For 10 crystals of space group Pmmm that contain oxygen, the table gives the maximum zone-centre phonon frequency without LO shift, volume per atom and minimum optical phonon frequency as calculated with SevenNet-l3i5 in SevenNet.

| crystal | max. phonon at Γ, no LO shift (cm⁻¹) | volume per atom (Å³) | min. optical phonon at Γ (cm⁻¹) |
|---|---|---|---|
| NbVO4 | 713 | 11.65 | -167.14 |
| CaCuTeO | 520 | 22.46 | -147.31 |
| CaCuSeO | 410 | 18.72 | -162.14 |
| CaCuSO | 369 | 16.29 | -162.60 |
| HfNb3O8 | 679 | 12.42 | 44.00 |
| HfTi2TaO8 | 766 | 11.66 | -175.58 |
| Zr3GeO8 | 665 | 10.91 | -282.46 |
| Si3GeO8 | 901 | 8.42 | 191.37 |
| HfTa3O8 | 620 | 12.19 | 43.00 |
| BaMgHfTiO6 | 796 | 13.20 | -258.52 |

The table shows a tendency for maximum zone-centre phonon frequency without LO shift to fall where volume per atom rises. The tendency does not hold for BaMgHfTiO6 and Zr3GeO8. With 13.20 Å³ against 10.91 Å³, BaMgHfTiO6 has the larger volume per atom, yet its maximum zone-centre phonon frequency without LO shift (796 cm⁻¹) is higher than that of Zr3GeO8 (665 cm⁻¹). If a row shows a negative frequency, read it as an imaginary one. It means the structure does not hold in this form.